Calculated elastic constant C33, transverse speed of sound and Young's modulus in crystals of three elements

Calculated elastic constant C33, transverse speed of sound and Young's modulus are given here for 14 crystals of three elements. The method is MACE-MPA-0, and the program is MACE.

| crystal | structure | C33 (GPa) | transverse speed of sound (km/s) | Young's modulus (GPa) |
|---|---|---|---|---|
| SrMnPb2 | I4/mmm | 23.55 | 1.252 | 30.49 |
| Li2VSe2 | P-4m2 | 44.95 | 1.919 | 33.13 |
| AgAu2Sn3 | P-6m2 | 101.53 | 1.123 | 35.20 |
| In5As4N | R3m | 108.21 | 1.887 | 53.04 |
| SrAlSn | P6_3/mmc | 49.94 | 2.510 | 69.84 |
| Ni2PdSi6 | I4/mmm | 211.27 | 2.444 | 84.07 |
| Ba3Sc2O6 | I4/mmm | 158.20 | 2.866 | 111.58 |
| GaB3As4 | P3m1 | 195.81 | 2.895 | 116.25 |
| SrAs2O6 | P-31m | 139.10 | 3.441 | 144.08 |
| TiPdSi | P-62m | 207.03 | 3.176 | 178.72 |
| Ni2PdPt | R3m | 306.67 | 2.394 | 197.53 |
| Ti4NiRu5 | P4/mmm | 336.66 | 3.229 | 242.26 |
| TaAl5Rh4 | P4/mmm | 263.79 | 3.349 | 248.01 |
| Cr2Fe2C | P4/mmm | 400.28 | 3.880 | 269.82 |

The table shows a tendency. As the elastic constant C33 grows, the Young's modulus mostly grows as well. The tendency fails for Ni2PdSi6 and SrAs2O6. The elastic constant C33 is 211.27 GPa for Ni2PdSi6 and 139.10 GPa for SrAs2O6. The Young's modulus is 84.07 GPa for Ni2PdSi6 and 144.08 GPa for SrAs2O6, so that of Ni2PdSi6 is lower. The Young's modulus is highest for Cr2Fe2C (269.82 GPa). It is lowest for SrMnPb2 (30.49 GPa).